The table below lists the distance to the site's neighbours and maximum atomic spin moment of 10 indium-doped crystals that contain oxygen, calculated with r2SCAN in the unnamed code.

```
crystal    crystal structure                      defect  mean distance to neighbours (Å)  max. spin moment of an atom (μB)
Mg2SiSnO6                 R3  In-doped, cell of 40 atoms                            2.130                               0.1
ZrGeO4                P4/nbm  In-doped, cell of 24 atoms                            2.048                               0.1
SnO2                    Pbcn  In-doped, cell of 24 atoms                            2.154                               0.1
Sr2SnO4                 Cmce  In-doped, cell of 28 atoms                            2.118                               0.2
Ge2N2O                Cmc2_1  In-doped, cell of 40 atoms                            2.067                               0.3
SrTiO3      cubic perovskite  In-doped, cell of 40 atoms                            2.768                               0.5
PbO2                    Pbcn  In-doped, cell of 24 atoms                            2.162                               0.5
LiTaO3                   R3c  In-doped, cell of 40 atoms                            2.121                               0.5
Ta2O5                   C2/c  In-doped, cell of 28 atoms                            2.127                               0.8
CaV2O5                  Pmmn  In-doped, cell of 32 atoms                            1.961                               0.8
```

We found no clear connection between the distance to the site's neighbours and the maximum atomic spin moment of these crystals. A similar distance to the site's neighbours did not mean a similar maximum atomic spin moment: In-doped SnO2 had 2.154 Å and 0.1 μB, In-doped PbO2 had 2.162 Å and 0.5 μB.